Calculation results for iodine-doped crystals, substitution energy, change in volume per atom and distance to the site's neighbours

Below are 10 iodine-doped crystals. For each, the substitution energy, change in volume per atom and distance to the site's neighbours were calculated. The calculations used PET-MAD-S 1.6 in UPET.

<table>
<tr><th>crystal</th><th>crystal structure</th><th>defect</th><th>substitution energy (eV)</th><th>change in volume (%)</th><th>mean distance to neighbours (Å)</th></tr>
<tr><td>CuRh2Se4</td><td>spinel</td><td>I-doped, cell of 28 atoms</td><td>0.4</td><td>2.10</td><td>2.69</td></tr>
<tr><td>Cu3AsSe4</td><td>I-42m</td><td>I-doped, cell of 32 atoms</td><td>0.3</td><td>2.19</td><td>2.74</td></tr>
<tr><td>PdTeSe</td><td>P3m1</td><td>I-doped, cell of 27 atoms</td><td>0.3</td><td>3.48</td><td>2.77</td></tr>
<tr><td>ZnCdTe2</td><td>R3m</td><td>I-doped, cell of 28 atoms</td><td>0.2</td><td>0.87</td><td>2.98</td></tr>
<tr><td>Zn2TeSe</td><td>P2</td><td>I-doped, cell of 24 atoms</td><td>0.2</td><td>1.07</td><td>2.99</td></tr>
<tr><td>Ga4SnSb2Te</td><td>I-42m</td><td>I-doped, cell of 32 atoms</td><td>0.8</td><td>1.85</td><td>2.99</td></tr>
<tr><td>Zn4Hg2Te3Se3</td><td>P3m1</td><td>I-doped, cell of 36 atoms</td><td>0.1</td><td>1.46</td><td>2.99</td></tr>
<tr><td>Se</td><td>Pm-3m</td><td>I-doped, cell of 64 atoms</td><td>0.4</td><td>1.79</td><td>3.07</td></tr>
<tr><td>CdHgTeS</td><td>R3m</td><td>I-doped, cell of 28 atoms</td><td>−0.3</td><td>3.58</td><td>3.18</td></tr>
<tr><td>Pb3SeS2</td><td>I4/mmm</td><td>I-doped, cell of 30 atoms</td><td>0.5</td><td>2.74</td><td>3.33</td></tr>
</table>

In distance to the site's neighbours, I-doped Pb3SeS2 leads the table with 3.33 Å. I-doped CuRh2Se4 comes last with 2.69 Å. Here the distance to the site's neighbours does not follow the change in volume per atom in any clear pattern.